This table holds the density of states near the Fermi level and work function that I calculated for 16 films with (110) faces. The calculations were done with r2SCAN in VASP. For the structures, I used those obtained earlier by relaxation with LDA.

| crystal | crystal structure | film | DOS within 0.2 eV of the Fermi level (states/eV per atom) | work function (eV) |
|---|---|---|---|---|
| HgPd(110) | – | 11 Å, Hg at the surface | 0.33 | 4.42 |
| Al2CuAg(110) | P4mm | 6.0 Å | 0.35 | 4.38 |
| AlCo(110) | CsCl type | 11.9 Å | 0.43 | 4.94 |
| W3Si4Ge2(110) | C2/m | 7.6 Å | 0.43 | 4.29 |
| TiN(110) | rock salt | 7.4 Å | 0.46 | 2.91 |
| LaAlGe(110) | I4_1md | 7.6 Å | 0.47 | 3.59 |
| Si2Sn(110) | I4_1/amd | 8.7 Å | 0.48 | 4.78 |
| HfTiN2(110) | P4/mmm | 4.3 Å | 0.49 | 2.67 |
| TiAl2Ru3(110) | – | 12 Å, Ti at the surface | 0.59 | 4.75 |
| Fe2CoNi(110) | P4/mmm | 6.0 Å | 0.64 | 4.90 |
| NbAlRu2(110) | Heusler | 6.4 Å | 0.68 | 4.55 |
| ZrAl2Ru3(110) | – | 12 Å, Zr at the surface | 0.74 | 4.46 |
| FeCoNiPt(110) | P4mm | 3.7 Å | 0.83 | 4.93 |
| AlRu(110) | CsCl type | 12.5 Å | 0.84 | 4.75 |
| W2Mo(110) | Cmme | 5.1 Å | 0.88 | 4.30 |
| TmZn(110) | CsCl type | 4.9 Å | 1.70 | 3.33 |

No clear connection between the work function and the density of states near the Fermi level shows up in these results. The 3 crystals that contain titanium have a mean work function of 3.44 eV. The others have a mean of 4.43 eV.